## Change in volume per atom, distance to the site's neighbours and substitution energy of phosphorus-doped crystals

The table holds 16 phosphorus-doped crystals with their change in volume per atom, distance to the site's neighbours and substitution energy, all calculated with PBE using Quantum ESPRESSO.

\begin{tabular}{lrrrrr}
\hline
crystal & crystal structure & defect & change in volume (\%) & mean distance to neighbours (Å) & substitution energy (eV) \\
\hline
Pb6Te5Se & C2/m & P-doped, cell of 24 atoms & -2.995 & 2.9848 & 1.5 \\
Ti2Pt2SiGe & P-4m2 & P-doped, cell of 24 atoms & -0.667 & 2.5572 & 0.7 \\
CdO & rock salt & P-doped, cell of 32 atoms & 3.350 & 2.5535 & 3.8 \\
Cd2TeSe & P3m1 & P-doped, cell of 36 atoms & -2.066 & 2.5269 & 1.4 \\
Cd4Se3S & P-43m & P-doped, cell of 32 atoms & -0.090 & 2.5266 & 2.1 \\
LaTaO4 & Cmc2\_1 & P-doped, cell of 24 atoms & 1.315 & 2.5158 & 6.9 \\
Si5Sn & P3m1 & P-doped, cell of 24 atoms & -0.515 & 2.4760 & 0.4 \\
Zr2AlN & P6\_3/mmc & P-doped, cell of 32 atoms & 2.923 & 2.4333 & 2.1 \\
Mg2Zn3CdO6 & P3m1 & P-doped, cell of 36 atoms & 2.497 & 2.4161 & 4.2 \\
ZrTi3N4 & Cmmm & P-doped, cell of 32 atoms & 3.584 & 2.3630 & 3.1 \\
TaN & NiAs type & P-doped, cell of 36 atoms & 2.873 & 2.3544 & 3.7 \\
HfNbAlC & P-3m1 & P-doped, cell of 32 atoms & 2.480 & 2.3505 & 0.9 \\
Ti3NbC4 & R-3m & P-doped, cell of 32 atoms & 2.963 & 2.3300 & 0.9 \\
Al2CS & R3m & P-doped, −2\% biaxial strain in the (0001) plane, cell of 28 atoms & 0.899 & 2.2951 & -0.2 \\
V2CN & P4/mmm & P-doped, cell of 32 atoms & 3.757 & 2.2888 & 1.7 \\
BaSrTi2O6 & P4mm & P-doped, cell of 40 atoms & 5.165 & 2.2690 & 7.4 \\
\hline
\end{tabular}

The change in volume per atom of P-doped BaSrTi2O6, 5.165 %, is the largest change in volume per atom here, while that of P-doped Pb6Te5Se, −2.995 %, is the smallest change in volume per atom. I see a tendency for the change in volume per atom to be smaller where the distance to the site's neighbours is larger.

Compare P-doped CdO and P-doped Al2CS. The distance to the site's neighbours of P-doped CdO is larger (2.5535 Å against 2.2951 Å), and still its change in volume per atom is larger (3.350 % against 0.899 %). Averaged over the 3 crystals that contain selenium, the change in volume per atom is −1.717 %. For the rest it is 2.356 %.

I treat the defects as neutral and take the pure elements as the reservoir for added or removed atoms.